Calculated defect formation energy, outward shift of the neighbours and maximum shift of a host atom of point defects in crystals that contain molybdenum

Calculations with PBE in VASP 6.6.1 have now been completed for 10 point defects in crystals that contain molybdenum, and the table presents the resulting defect formation energy, outward shift of the neighbours and maximum shift of a host atom.

```
crystal      crystal structure                                                defect  defect formation energy (eV)  mean outward shift of neighbours (Å)  max. shift of a host atom (Å)
W3MoO12                     P4             W vacancy (site 3 of 3), cell of 31 atoms                         16.79                                  -0.4                           1.78
Zr4MoC5                   R-3m            Zr vacancy (site 1 of 2), cell of 29 atoms                          7.24                                   0.1                           0.27
WMo2Se4S2                    –    Mo vacancy (next to 6 Se), sheet, cell of 26 atoms                          5.73                                   0.0                           0.08
HfMoC                     P3m1                          Hf vacancy, cell of 26 atoms                          4.59                                   0.1                           0.12
Mo3Si                    Pm-3n                          Si vacancy, cell of 31 atoms                          3.41                                   0.0                           0.03
MoSi2C3                   P3m1             C vacancy (site 2 of 6), cell of 47 atoms                          3.22                                   0.1                           0.12
VMoN2                    P-3m1                           V vacancy, cell of 35 atoms                          2.69                                   0.1                           0.13
W3MoB8                    P3m1             W vacancy (site 2 of 3), cell of 47 atoms                          2.21                                   0.0                           0.10
Ni2RuMo3Si3               P3m1  Si vacancy (next to 1 Ni and 3 Ru), cell of 35 atoms                          1.82                                  -0.4                           1.27
TiMoC2                    R-3m                           C vacancy, cell of 27 atoms                         -0.36                                   0.1                           0.13
```

At the upper end of the range, the W vacancy in W3MoO12 reaches a defect formation energy of 16.79 eV. At the lower end stands the C vacancy in TiMoC2, with -0.36 eV. For these crystals, outward shift of the neighbours and defect formation energy appear to vary independently of each other. The defects are neutral, and their energies refer to atoms exchanged with the pure elements.